### Volumes per atom for a set of crystals of space group Pnma that contain oxygen

The following 7 crystals of space group Pnma that contain oxygen are listed with their volumes per atom, as calculated with SevenNet-l3i5 in the program SevenNet 0.13.0. The mean atomic mass follows from the formula alone and does not come from the calculations.

```
crystal  volume per atom (Å³)  mean atomic mass (u)
Al2SiO5                 10.70                  20.3
WPO5                    14.82                  42.1
LaMnO3                  12.75                  48.4
WSbO5                   17.66                  55.1
WAsO5                   16.05                  48.4
LaCrO3                  12.30                  47.8
CuAsO                   14.86                  51.5
```

Of the crystals in the table, WSbO5 has the largest volume per atom at 17.66 Å³, and Al2SiO5 has the smallest, at 10.70 Å³. Crystals with a higher mean atomic mass tend to have a larger volume per atom as well. One counterexample is LaMnO3, whose mean atomic mass of 48.4 u is higher than that of WPO5 (42.1 u), although its volume per atom, 12.75 Å³, is smaller than the 14.82 Å³ of WPO5.